# Point defects in crystals that contain mercury: gap between filled and empty levels and defect formation energy

We report here the gap between filled and empty levels and defect formation energy of 6 point defects in crystals that contain mercury, as calculated at the PBE+D3(BJ) level in VASP.

```
crystal,crystal structure,defect,gap between filled and empty levels (eV),defect formation energy (eV)
Hg2SiO4,Fddd,"O vacancy, cell of 27 atoms",1.567,3.13
HgO,Pnma,"Hg vacancy, cell of 31 atoms",0.428,2.39
Hg2GeO4,Fddd,"O interstitial, cell of 29 atoms",0.879,1.64
CdHgI4,P-4m2,"H interstitial, cell of 25 atoms",0.000,1.62
MgHgI4,P2_1/m,"I-on-Hg antisite, cell of 24 atoms",0.000,1.31
Cd2Hg2I5Cl3,Pmm2,"I interstitial, cell of 25 atoms",0.000,0.95
```

At 3.13 eV, the defect formation energy of the O vacancy in Hg2SiO4 is the highest in the set. The lowest value, 0.95 eV, belongs to the I interstitial in Cd2Hg2I5Cl3. Broadly speaking, the gap between filled and empty levels follows the defect formation energy: where one is higher, the other is usually larger.

The comparison of the Hg vacancy in HgO with the O interstitial in Hg2GeO4 runs counter to this trend. Although the Hg vacancy in HgO has the higher defect formation energy of the two (2.39 eV against 1.64 eV), its gap between filled and empty levels is smaller (0.428 eV against 0.879 eV). Although their defect formation energies are nearly equal, at 1.64 eV for the O interstitial in Hg2GeO4 and 1.62 eV for the H interstitial in CdHgI4, the two crystals differ markedly in gap between filled and empty levels: 0.879 eV against 0.000 eV.